## Results for crystals with the antifluorite structure: density and lattice parameter a

Listed below are the density and lattice parameter a of 6 crystals with the antifluorite structure, as calculated with PBEsol using VASP. The mean atomic mass depends only on the chemical formula and is therefore not a result of the calculations.

| crystal | density (g/cm³) | mean atomic mass (u) | a (Å) |
|---|---|---|---|
| In2Au | 10.2 | 142.2 | 6.519 |
| Sc2Au | 6.9 | 95.6 | 6.520 |
| Sr2Ir | 6.7 | 122.5 | 7.139 |
| Ba2C | 5.6 | 95.6 | 6.968 |
| Na2I | 2.4 | 57.6 | 7.817 |
| K2Br | 1.9 | 52.7 | 8.163 |

The lattice parameter a ranges from 6.519 Å for In2Au to 8.163 Å for K2Br. In general, a larger lattice parameter a is accompanied by a lower density. An exception to this trend is Sr2Ir: its lattice parameter a is larger than that of Ba2C (7.139 Å vs 6.968 Å), yet its density is higher (6.7 g/cm³ vs 5.6 g/cm³).